**Calculated electron affinity and ionisation energy of single layers**

Below are the electron affinity and ionisation energy of 10 single layers. All values were calculated with LDA, using Quantum ESPRESSO 7.5. The geometries come from an earlier relaxation with rev-vdW-DF2.

```
crystal  electron affinity (eV)  ionisation energy (eV)
HfSnS4                      6.6                    6.71
MoCl3                       5.3                    5.42
MnCl2                       5.1                    6.38
GeSnSe2                     4.3                    5.03
WS2                         4.1                    5.95
Si3H                        3.9                    4.74
WTe2                        3.8                    4.91
WSe2                        3.8                    5.37
WTeSe                       3.7                    5.04
PbO                         2.3                    4.90
```

Crystals with a higher ionisation energy mostly have a larger electron affinity as well. An exception: WTeSe, with a higher ionisation energy than Si3H (5.04 eV against 4.74 eV), has an electron affinity of 3.7 eV, which is smaller than the 3.9 eV of Si3H. In the table, HfSnS4 has the highest ionisation energy, at 6.71 eV, and Si3H has the lowest ionisation energy, at 4.74 eV.